This entry collects minimum direct gaps for 13 crystals of two elements. The values come from PW91 calculations carried out in GPAW 26.7.0. Before these calculations, the structures had been relaxed using PBE. Unlike the other columns, the mean atomic mass is fixed by the formula and was not calculated.

```
crystal,minimum direct gap (eV),mean atomic mass (u)
SiSn (C2/c),0.40,73
Li2O (antifluorite),5.24,10
CoSb3 (Im-3),0.17,106
InF3 (ReO3 type),4.08,43
Ag2S (Pn-3m),1.53,83
Ga2O3 (C2/m),1.88,37
Lu2O3 (P-3m1),3.68,80
SnC (P6_3mc),0.68,65
CdS (zinc blende),1.01,72
PbTe (rock salt),0.79,167
Cu2S (Pn-3m),1.62,53
Al2S3 (C2/m),1.70,30
SiO2 (P3_121),6.10,20
```

- On the whole, the minimum direct gap tends to be smaller where the mean atomic mass is higher.
- The tendency does not hold for Ag2S and SnC. Although Ag2S has a higher mean atomic mass (83 u, against 65 u for SnC), its minimum direct gap of 1.53 eV is larger than the 0.68 eV of SnC.
- Another exception is Lu2O3, whose mean atomic mass of 80 u is higher than the 53 u of Cu2S, while its minimum direct gap of 3.68 eV is nonetheless larger than that of Cu2S, which is 1.62 eV.
- Splitting the table, the 4 crystals that contain oxygen give a mean minimum direct gap of 4.22 eV, while the others give 1.33 eV.
- In terms of minimum direct gap, SiO2 comes top with 6.10 eV and CoSb3 bottom with 0.17 eV.